## Mean nearest-neighbour distance and electron affinity across films that contain caesium

The table lists the mean nearest-neighbour distance and electron affinity of 8 films that contain caesium, calculated with PBE in the unnamed code.

```
crystal,crystal structure,film,mean nearest-neighbour distance (Å),electron affinity (eV)
Cs4PBr(11-20),R-3m,6.2 Å,3.4150,1.6
Cs2TlMoF6(110),Fm-3m,6.8 Å,2.2913,1.8
Cs6InAs3(010),P2_1/m,9.7 Å,3.1730,1.8
Cs5I2Cl3(110),–,"14 Å, I at the surface",3.5389,1.8
Cs2BrCl(10-10),R-3m,8.9 Å,3.3723,1.9
CsAu(110),CsCl type,12.4 Å,3.7090,2.3
Cs2YAgF6(110),Fm-3m,10.0 Å,2.3782,3.3
Cs2SnI6(111),Fm-3m,7.0 Å,3.1540,5.1
```

No clear link between electron affinity and mean nearest-neighbour distance appears in these data. In this set, the mean nearest-neighbour distance is largest for CsAu(110) (3.7090 Å) and smallest for Cs2TlMoF6(110) (2.2913 Å).